**Calculated lattice parameter a and band gap for crystals of space group P3m1 that contain tellurium**

This table holds calculated values of lattice parameter a and band gap for 10 crystals of space group P3m1 that contain tellurium. The calculations used WC and were run in Quantum ESPRESSO. The mean atomic mass listed here is derived from the formula rather than calculated.

| crystal | a (Å) | band gap (eV) | mean atomic mass (u) |
|---|---|---|---|
| HgZnTe2 | 4.44 | 0.00 | 130.3 |
| ZnCdTe2 | 4.43 | 0.67 | 108.2 |
| MgZnTe2 | 4.40 | 1.24 | 86.2 |
| Hg3TeS2 | 4.30 | 0.00 | 132.2 |
| ZnCdTeSe | 4.29 | 0.61 | 96.1 |
| Cd6TeSe3S2 | 4.28 | 0.00 | 91.9 |
| Cd3TeS2 | 4.27 | 0.00 | 88.2 |
| Zn2TeSe | 4.13 | 0.40 | 84.3 |
| Zn6TeSe3S2 | 3.97 | 0.21 | 68.4 |
| Zn3TeS2 | 3.96 | 0.24 | 64.6 |

No crystal in the table exceeds the lattice parameter a of HgZnTe2, and none falls below that of Zn3TeS2. As the lattice parameter a grows, the mean atomic mass tends to grow with it, though not in every case. Compare ZnCdTe2 and Hg3TeS2: the lattice parameter a is 4.43 Å for ZnCdTe2 and 4.30 Å for Hg3TeS2, while the mean atomic mass is 108.2 u and 132.2 u. Against the tendency, the mean atomic mass of ZnCdTe2 is lower.

As usual for WC, the calculated band gaps are likely smaller than measured ones.